For 9 sheets that contain sulfur, the ionisation energy and minimum direct gap listed in the table are results of calculations carried out with SIESTA at the LDA level.

| crystal | form | ionisation energy (eV) | minimum direct gap (eV) |
|---|---|---|---|
| Hf2SnS6 | single layer | 6.607 | 1.415 |
| InS | single layer | 6.483 | 2.159 |
| HfS2 | 2 layers | 6.375 | 1.804 |
| SiS2 | 2 layers | 6.334 | 1.913 |
| Hf2TiS6 | single layer | 6.212 | 0.429 |
| Ga6Se5S | single layer | 5.971 | 2.380 |
| MnReS4 | single layer | 5.879 | 1.054 |
| WS2 | 4 layers | 5.327 | 1.943 |
| PtSeS | 2 layers | 5.252 | 0.863 |

No consistent connection between the minimum direct gap and the ionisation energy emerges from these data.